We look at 10 crystals that contain gallium in this table. The minimum direct gaps were calculated with rSCAN, using VASP 6.6.1. The structures used here come from an earlier relaxation with PBE. The mean atomic mass is listed for comparison. It is worked out from the formula alone.

| crystal | structure | mean atomic mass (u) | minimum direct gap (eV) |
|---|---|---|---|
| Al2Ga2SiO8 | C2/m | 26.88 | 3.8 |
| Sc2AlGaO6 | Cm | 28.26 | 3.3 |
| AlGa3O6 | Cm | 33.21 | 3.1 |
| LiGaSeS | I2_12_12_1 | 46.92 | 2.8 |
| YScAl2Ga4N8 | I-4m2 | 36.17 | 2.6 |
| YGaN2 | P3m1 | 46.66 | 1.4 |
| AgGaS2 | I-42d | 60.43 | 1.2 |
| AlGa4As4P | Cm | 63.65 | 1.2 |
| Al2Ga3Sb3As2 | R3m | 77.83 | 0.4 |
| AlGaIn2As4 | Pm | 78.25 | 0.4 |

The minimum direct gap and the mean atomic mass mostly move in opposite directions here. Where the minimum direct gap is larger, the mean atomic mass is usually lower. The tendency does not always hold. For LiGaSeS the minimum direct gap is 2.8 eV, for YScAl2Ga4N8 it is 2.6 eV. The mean atomic mass of LiGaSeS is 46.92 u, which is higher than the 36.17 u of YScAl2Ga4N8.